On the minimum direct gaps of crystals that contain thallium

We calculated the minimum direct gaps of 10 crystals that contain thallium with r2SCAN in VASP. The table reports the results. The calculations start from structures relaxed with another method, PBEsol. The mean atomic mass in the table comes from the chemical formula, not from the calculations.

| crystal | structure | minimum direct gap (eV) | mean atomic mass (u) |
|---|---|---|---|
| K2ScTlBr6 | Fm-3m | 3.1 | 80.7 |
| RbTl2BiI6 | Fm-3m | 2.9 | 146.5 |
| CsTlICl | P4mm | 2.9 | 124.9 |
| KAl2TlH8 | Cmmm | 2.9 | 25.5 |
| Tl3IBr2 | P-6m2 | 2.1 | 150.0 |
| ScTlS2 | P6_3/mmc | 1.9 | 78.4 |
| InTlS2 | R-3m | 1.6 | 95.8 |
| TlPbI2Br | P4/mmm | 1.5 | 149.1 |
| NaTlSb2S4 | C2/m | 0.9 | 74.9 |
| TaNbTl2O6 | P4/mmm | 0.3 | 77.9 |

The mean atomic mass and the minimum direct gap show no clear relation in this table. The minimum direct gap ranges from 0.3 eV for TaNbTl2O6 to 3.1 eV for K2ScTlBr6.